### Calculated values of mean nearest-neighbour distance and density, crystals that contain tellurium

Values of mean nearest-neighbour distance and density were calculated for 9 crystals that contain tellurium using PBEsol in GPAW and are tabulated here.

\begin{tabular}{lrrr}
\hline
crystal & structure & mean nearest-neighbour distance (Å) & density (g/cm³) \\
\hline
Zn4TeS3 & Amm2 & 2.3589 & 4.74 \\
BeCdTeSe & P3m1 & 2.4566 & 5.48 \\
LiGaTe2 & P-4m2 & 2.6526 & 4.74 \\
Ge4TeSe3 & R3m & 2.6781 & 5.91 \\
Ga3Te2S & P-3m1 & 2.7586 & 6.26 \\
Sc2GeTe4 & Cccm & 2.8790 & 5.72 \\
Sn4TeSe2S & Pmm2 & 2.8896 & 6.13 \\
Sn4TeSe3 & Cmmm & 2.9783 & 6.38 \\
CdSn3Pb2Te6 & P4/mmm & 3.0775 & 7.36 \\
\hline
\end{tabular}

A close match in mean nearest-neighbour distance (2.6526 Å for LiGaTe2, 2.6781 Å for Ge4TeSe3) does not carry over to density, which is 4.74 g/cm³ for LiGaTe2 and 5.91 g/cm³ for Ge4TeSe3. The density mostly increases along with the mean nearest-neighbour distance, with some exceptions. Compare LiGaTe2 and BeCdTeSe: the mean nearest-neighbour distance is 2.6526 Å for LiGaTe2 and 2.4566 Å for BeCdTeSe, so LiGaTe2 has the larger mean nearest-neighbour distance. Its density is nevertheless lower, at 4.74 g/cm³ against 5.48 g/cm³.